Calculations with VASP 6.6.1 at the revTPSS level furnish the Fermi velocity and mean nearest-neighbour distance of the 15 crystals that contain aluminium collected in the following table. The column giving the mean atomic mass is derived from the formula, not from the calculations.

| crystal | mean Fermi velocity (×10⁵ m/s) | mean atomic mass (u) | mean nearest-neighbour distance (Å) |
|---|---|---|---|
| AlSb (R-3m) | 13.913 | 74.37 | 3.136 |
| AlSb (Cmcm) | 8.658 | 74.37 | 2.796 |
| ZrAl3 (Cu3Au type) | 7.510 | 43.04 | 2.883 |
| AlCu2Pt (P2/m) | 6.689 | 87.29 | 2.577 |
| AlMo (Cmmm) | 6.203 | 61.47 | 2.681 |
| AlRu (CsCl type) | 5.566 | 64.03 | 2.582 |
| TiAl3 (Cu3Au type) | 5.222 | 32.20 | 2.793 |
| Al2W (antifluorite) | 3.850 | 79.27 | 2.621 |
| TiAl (P4/mmm) | 3.823 | 37.42 | 2.803 |
| AlGaIr2 (P4/mmm) | 3.594 | 120.29 | 2.598 |
| AlGaSbN (P-6m2) | 3.181 | 58.12 | 2.362 |
| AlCo (CsCl type) | 2.930 | 42.96 | 2.444 |
| NbAl2Ni (I-4m2) | 2.905 | 51.39 | 2.672 |
| MnAl (CsCl type) | 2.791 | 40.96 | 2.527 |
| AlGaCo2 (P4/mmm) | 2.403 | 53.64 | 2.448 |

At 13.913 ×10⁵ m/s, the Fermi velocity of AlSb (R-3m) is the highest in the table, whereas that of AlGaCo2, at 2.403 ×10⁵ m/s, is the lowest. The Fermi velocity and the mean nearest-neighbour distance broadly rise together: where the one is higher, the other is usually larger as well. Compare AlCu2Pt with TiAl: the Fermi velocity is higher for AlCu2Pt (6.689 ×10⁵ m/s, against 3.823 ×10⁵ m/s), whereas the mean nearest-neighbour distance is smaller (2.577 Å, against 2.803 Å). Another case of this kind concerns AlRu and NbAl2Ni. Although the Fermi velocity of AlRu is higher (5.566 ×10⁵ m/s, as opposed to 2.905 ×10⁵ m/s for NbAl2Ni), its mean nearest-neighbour distance is smaller, namely 2.582 Å against 2.672 Å. Those crystals that contain antimony, 3 in number, average 8.584 ×10⁵ m/s in Fermi velocity, whereas the rest average 4.457 ×10⁵ m/s.